## Computed effective electron mass and minimum direct gap for crystals that contain sodium

I calculated the effective electron mass and minimum direct gap of 9 crystals that contain sodium with LDA in CP2K, and the table below lists the results. All geometries come from an earlier relaxation with PBE. The mean atomic mass is not a result of the calculations. It follows from the formula.

\begin{tabular}{lrrrr}
\hline
crystal & structure & electron mass (mₑ) & mean atomic mass (u) & minimum direct gap (eV) \\
\hline
Na3AsSe4 & P-42\_1c & 0.47 & 57.5 & 0.356 \\
Na2Bi2TeS3 & Cm & 0.19 & 86.0 & 1.098 \\
NaAlAsI & Fmmm & 0.14 & 62.9 & 1.140 \\
Na2AgBi3S6 & C2/m & 0.21 & 81.1 & 1.199 \\
Rb3NaH4 & Pmmm & 0.44 & 35.4 & 1.793 \\
Na5AgF6 & P2/m & 0.68 & 28.1 & 2.229 \\
NaNO3 & R-3c & 2.43 & 17.0 & 3.168 \\
NaLaZr2O6 & Amm2 & 0.75 & 44.0 & 3.704 \\
RbNa3F4 & Cmmm & 0.87 & 28.8 & 5.151 \\
\hline
\end{tabular}

The effective electron mass runs from 0.14 mₑ for NaAlAsI up to 2.43 mₑ for NaNO3. On the whole the mean atomic mass falls as the effective electron mass rises, with some exceptions. Compare Na3AsSe4 and Rb3NaH4. The effective electron mass of Na3AsSe4 is larger (0.47 mₑ against 0.44 mₑ), and still its mean atomic mass is higher (57.5 u against 35.4 u).